# The mean nearest-neighbour distance and maximum zone-centre phonon frequency without LO shift of crystals of space group P6_3/mmc

What follows is a table of 9 crystals of space group P6_3/mmc together with their mean nearest-neighbour distance and maximum zone-centre phonon frequency without LO shift. The values are not measured but calculated, using PBEsol as implemented in VASP.

```
crystal  mean nearest-neighbour distance (Å)  max. phonon at Γ, no LO shift (cm⁻¹)
YAuO2                                  2.071                                 684.0
Pd                                     2.736                                 229.2
YbC6                                   1.606                                1482.5
TaN                                    2.210                                 598.2
ScAl3C3                                2.060                                 785.5
HfRe2                                  2.717                                 253.0
V3Pb                                   2.572                                 277.1
CaTe                                   3.086                                 179.3
CaMg2                                  3.225                                 285.4
```

The largest mean nearest-neighbour distance in the table belongs to CaMg2 and the smallest to YbC6, the two values being 3.225 Å and 1.606 Å. The mean nearest-neighbour distance broadly moves against the maximum zone-centre phonon frequency without LO shift, so that crystals whose maximum zone-centre phonon frequency without LO shift is higher tend to have a mean nearest-neighbour distance that is smaller. A departure from this tendency is seen for CaMg2 and Pd. Of the two, CaMg2 has the higher maximum zone-centre phonon frequency without LO shift, 285.4 cm⁻¹ compared with 229.2 cm⁻¹, whereas its mean nearest-neighbour distance, 3.225 Å, is larger than the 2.736 Å of Pd.